Calculated elastic constant C11, longitudinal speed of sound and elastic constant C33 of crystals that contain tungsten

The table below lists 14 crystals that contain tungsten with their elastic constant C11, longitudinal speed of sound and elastic constant C33. All values were calculated with PBE in the unnamed code.

\begin{tabular}{lrrr}
\hline
crystal & C11 (GPa) & longitudinal speed of sound (km/s) & C33 (GPa) \\
\hline
NbCr2WN2 (P4/nmm) & 549 & 6.8 & 504 \\
Ru2W (P-3m1) & 489 & 5.3 & 501 \\
WN (wurtzite) & 353 & 5.3 & 647 \\
WSi2 (P6\_422) & 423 & 6.5 & 413 \\
CaWO4 (I4\_1/amd) & 132 & 4.5 & 131 \\
WGe2 (I4/mmm) & 311 & 5.4 & 353 \\
AlW3C2 (P6\_3/mmc) & 372 & 5.3 & 378 \\
Ta5W2C7 (R-3m) & 592 & 6.4 & 559 \\
TaW6Mo (R-3m) & 469 & 5.2 & 464 \\
WMoC (I-4m2) & 658 & 6.4 & 484 \\
SrWO4 (I4\_1/amd) & 112 & 4.1 & 130 \\
TaWMoN3 (R3) & 610 & 6.7 & 725 \\
W2MoN3 (I4/mmm) & 653 & 6.5 & 585 \\
CsYWMoO8 (P3m1) & 58 & 3.0 & 16 \\
\hline
\end{tabular}

The highest longitudinal speed of sound in the table belongs to NbCr2WN2 (6.8 km/s). The lowest longitudinal speed of sound belongs to CsYWMoO8 (3.0 km/s). If you compare pairs of crystals, the one with the higher elastic constant C11 mostly also has the higher longitudinal speed of sound. Not every pair follows this. For TaW6Mo the elastic constant C11 is 469 GPa and the longitudinal speed of sound is 5.2 km/s. For WGe2 they are 311 GPa and 5.4 km/s. So the higher elastic constant C11 here comes with the lower longitudinal speed of sound. Likewise, WMoC and NbCr2WN2 do not follow the pattern. Although the elastic constant C11 of WMoC (658 GPa) is higher than that of NbCr2WN2 (549 GPa), the longitudinal speed of sound of WMoC (6.4 km/s) is lower than that of NbCr2WN2 (6.8 km/s). Crystals that contain oxygen (3 of them) have a mean longitudinal speed of sound of 3.9 km/s, whereas the other crystals average 6.0 km/s.